Results for films that contain zinc: ionisation energy and surface energy

Using PBEsol in Quantum ESPRESSO 7.5, we calculate the ionisation energy and surface energy for each of 16 films that contain zinc. The table shows the values.

```
crystal,crystal structure,film,ionisation energy (eV),surface energy (J/m²)
ZnCd4Te4Se(11-20),R3m,6.7 Å,5.31,0.293
MgZn2S3(100),I-4m2,7.7 Å,6.23,0.545
TiZnO3(0001),R-3,9.2 Å,6.50,0.622
Zn3Te2Se(100),Imm2,4.2 Å,5.50,0.288
MgZn2Cd2Te5(010),Imm2,8.9 Å,5.31,0.300
BaZnSO(100),Cmcm,9.8 Å,4.56,0.796
ZnCdSeS(11-20),P3m1,8.1 Å,5.99,0.360
MgZnO2(100),Pmn2_1,9.8 Å,5.77,1.230
ZnO(001),rock salt,14.9 Å,5.17,0.753
MgZnSeS(11-20),P3m1,7.9 Å,6.16,0.375
Zn2Cd3Se2S3(11-20),R3m,6.1 Å,5.80,0.443
ZnCdSe2(11-20),R3m,10.3 Å,5.65,0.330
MgZn3Cd2S6(10-10),P31m,17.6 Å,6.12,0.384
ZnCd3Te4(010),Cm,9.0 Å,5.38,0.228
Zn6Te5Se(100),C2,6.4 Å,5.32,0.356
Zn5Te3Se2(11-20),R3m,6.3 Å,5.36,0.348
```

ZnCd3Te4(010) gives the lowest surface energy we find in this table, 0.228 J/m², while MgZnO2(100) gives the highest surface energy, 1.230 J/m². The surface energy does not follow the ionisation energy in any clear way in this set. We find nearly the same ionisation energy for MgZnO2(100) and Zn2Cd3Se2S3(11-20), 5.77 eV and 5.80 eV, while their values of surface energy, 1.230 J/m² and 0.443 J/m², differ clearly.